We report the surface energy, work function and density of states near the Fermi level of 8 films with (001) faces that contain rhodium. Every value results from a calculation with PBE in GPAW.

| crystal | crystal structure | film | surface energy (J/m²) | work function (eV) | DOS within 0.2 eV of the Fermi level (states/eV per atom) |
|---|---|---|---|---|---|
| Li4RhH4(001) | I4/m | 8.0 Å | 0.6 | 3.05 | 0.2 |
| RhSi(001) | P2_1/c | 10.2 Å | 1.5 | 4.60 | 0.3 |
| RhSe2(001) | Pa-3 | 9.1 Å | 0.4 | 4.71 | 0.5 |
| RhGe(001) | Pnma | 9.7 Å | 1.5 | 4.48 | 0.5 |
| Fe2CoRh(001) | Cmcm | 6.2 Å | 2.0 | 4.80 | 0.7 |
| RhO2(001) | rutile | 9.3 Å | 1.8 | 5.47 | 0.7 |
| Rh(001) | fcc | 23.0 Å | 2.3 | 5.06 | 1.5 |
| RhRu(001) | C2/m | 4.6 Å | 2.5 | 4.66 | 1.8 |

A higher surface energy mostly goes with a higher density of states near the Fermi level in this set. Compared with RhSe2(001), RhSi(001) has a higher surface energy (1.5 J/m² against 0.4 J/m²), yet a lower density of states near the Fermi level (0.3 states/eV per atom against 0.5 states/eV per atom), contrary to the trend. RhRu(001) has the highest density of states near the Fermi level in the table (1.8 states/eV per atom), and Li4RhH4(001) has the lowest density of states near the Fermi level (0.2 states/eV per atom).